Density and minimum direct gap across crystals that contain antimony

The table lists the density and minimum direct gap of 8 crystals that contain antimony, calculated with PBE+D3(BJ) in VASP. The formula alone fixes the mean atomic mass, so it is not a calculated result.

<table>
<tr><th>crystal</th><th>density (g/cm³)</th><th>mean atomic mass (u)</th><th>minimum direct gap (eV)</th></tr>
<tr><td>BiSbSe3 (Cm)</td><td>6.912</td><td>113.53</td><td>0.3</td></tr>
<tr><td>Sb2O5 (Cmcm)</td><td>5.482</td><td>46.22</td><td>0.5</td></tr>
<tr><td>Sc2Sb2Te3Se3 (Cm)</td><td>5.754</td><td>95.31</td><td>0.9</td></tr>
<tr><td>CuSbS2 (Pnma)</td><td>5.152</td><td>62.36</td><td>1.0</td></tr>
<tr><td>InSb2Se4Br (C2/m)</td><td>5.803</td><td>94.27</td><td>1.0</td></tr>
<tr><td>LiSbO2 (P4mm)</td><td>4.812</td><td>40.17</td><td>1.6</td></tr>
<tr><td>NaSbBr2Cl2 (Pm)</td><td>3.527</td><td>62.58</td><td>2.2</td></tr>
<tr><td>LiSbBr2F2 (Pmn2_1)</td><td>4.552</td><td>54.42</td><td>2.9</td></tr>
</table>

LiSbBr2F2 has the largest minimum direct gap in the table, 2.9 eV, and BiSbSe3 the smallest, 0.3 eV. The table shows a tendency for the minimum direct gap to decrease as the density increases. InSb2Se4Br and Sb2O5 go against this tendency: InSb2Se4Br has the higher density (5.803 g/cm³ against 5.482 g/cm³), yet its minimum direct gap is larger (1.0 eV against 0.5 eV).